# Mean nearest-neighbour distance, surface energy and work function in films that contain silicon, computed values

For 7 films that contain silicon, mean nearest-neighbour distance, surface energy and work function were computed using PBEsol in GPAW 26.7.0, and the results are collected below.

```
crystal            crystal structure    film  mean nearest-neighbour distance (Å)  surface energy (J/m²)  work function (eV)
LiYSi(10-10)                   P-62m  18.0 Å                                2.743                  1.466               2.982
SrAl2Si2(11-20)                P-3m1   6.3 Å                                2.609                  0.947               3.818
NbSi2(0001)                   P6_222   8.8 Å                                2.565                  2.498               4.052
SiGe2Pb(11-20)                   R3m   8.3 Å                                2.489                  0.710               4.602
Mn2Co2SiGe(11-20)              P-6m2   6.0 Å                                2.372                  2.184               4.832
Ni2SiGe(100)                  Pmn2_1   8.4 Å                                2.278                  1.934               4.777
Si2C(11-20)                     P3m1   9.6 Å                                1.937                  1.397               4.418
```

The mean nearest-neighbour distance mostly runs against the work function here, with some exceptions. Mn2Co2SiGe(11-20) and Si2C(11-20) go against this: Mn2Co2SiGe(11-20) has the larger work function (4.832 eV against 4.418 eV), yet its mean nearest-neighbour distance is larger, 2.372 Å against 1.937 Å.